## Results for point defects in crystals that contain silicon: gap between filled and empty levels and maximum atomic spin moment

Here we collect gap between filled and empty levels and maximum atomic spin moment of 6 point defects in crystals that contain silicon, each value calculated with r2SCAN+SOC using VASP. We take structures that were relaxed beforehand with r2SCAN, not with the method of these calculations.

```
crystal	crystal structure	defect	gap between filled and empty levels (eV)	max. spin moment of an atom (μB)
Mg2SiO4	Cmc2_1	B-doped, cell of 42 atoms	1.31	0.538
SiO2	I-42d	12.5% Fe	0.91	3.266
MgSiN2	Pna2_1	V-doped, cell of 32 atoms	0.81	0.953
SiS2	I-42d	Ni-doped, cell of 24 atoms	0.50	0.964
SiC	P6_3mc	Mn-doped, cell of 32 atoms	0.00	3.053
CoSi	P2_13	25% Be	0.00	0.633
```

In this table the maximum atomic spin moment and the gap between filled and empty levels show no clear relation.